For 7 hafnium vacancies, we calculated the gap between filled and empty levels and outward shift of the neighbours with PBE+D3(BJ), using GPAW. The results are collected in the table.

```
crystal,crystal structure,defect,gap between filled and empty levels (eV),mean outward shift of neighbours (Å)
Hf3SnS8,P-3m1,"Hf vacancy (site 1 of 2), cell of 35 atoms",0.76,-0.257
HfSe2,CdI2 type,"Hf vacancy, +1.5% biaxial strain in the (0001) plane, cell of 26 atoms",0.55,0.046
Hf4TeSe7,Pm,"Hf vacancy (site 4 of 4), cell of 23 atoms",0.00,0.013
Hf2Se3S,P-3m1,"Hf vacancy (next to 3 S and 3 Se), cell of 35 atoms",0.13,0.251
ZrHfSe4,P-3m1,"Hf vacancy, +1.5% biaxial strain in the (0001) plane, cell of 23 atoms",0.48,-0.004
HfSeS,P2/m,"Hf vacancy (next to 4 S and 2 Se), −3% biaxial strain in the (100) plane, cell of 23 atoms",0.00,0.060
Hf2SeS3,P3m1,"Hf vacancy (next to 6 S), cell of 23 atoms",0.63,0.253
```

The gap between filled and empty levels does not follow the outward shift of the neighbours in any clear way here. The outward shift of the neighbours is practically the same for the Hf vacancy in Hf2Se3S (0.251 Å) and for the Hf vacancy in Hf2SeS3 (0.253 Å). Even so, the gap between filled and empty levels of the Hf vacancy in Hf2Se3S is 0.13 eV and that of the Hf vacancy in Hf2SeS3 is 0.63 eV.